### Density of states near the Fermi level and Fermi velocity of crystals of space group C2/m

Here are the calculated density of states near the Fermi level and Fermi velocity of 10 crystals of space group C2/m. Method: PBE, run in FLEUR MaX-R8.1. Geometries were taken from an earlier relaxation with PBEsol. The mean atomic mass was not computed. It is taken from each formula.

\begin{tabular}{lrrr}
\hline
crystal & mean atomic mass (u) & DOS within 0.2 eV of the Fermi level (states/eV per atom) & mean Fermi velocity (×10⁵ m/s) \\
\hline
Ni2PdPt & 105 & 1.436 & 2.619 \\
CoNi2Rh & 70 & 1.205 & 2.956 \\
CoPd2Rh & 94 & 1.272 & 2.988 \\
CoPt2Rh & 138 & 1.385 & 3.046 \\
NiCu3 & 62 & 0.515 & 5.055 \\
IrRu & 147 & 0.911 & 6.436 \\
Cu3Pt & 96 & 0.361 & 6.772 \\
In3Au & 135 & 0.407 & 9.628 \\
GaInSbAs & 95 & 0.376 & 10.416 \\
GaIn & 92 & 0.398 & 13.768 \\
\hline
\end{tabular}

The density of states near the Fermi level and the Fermi velocity mostly run against each other: a higher density of states near the Fermi level usually means a lower Fermi velocity. Compare CoPt2Rh and CoNi2Rh. CoPt2Rh has a higher density of states near the Fermi level (1.385 states/eV per atom, against 1.205 states/eV per atom for CoNi2Rh), but a higher Fermi velocity (3.046 ×10⁵ m/s, against 2.956 ×10⁵ m/s).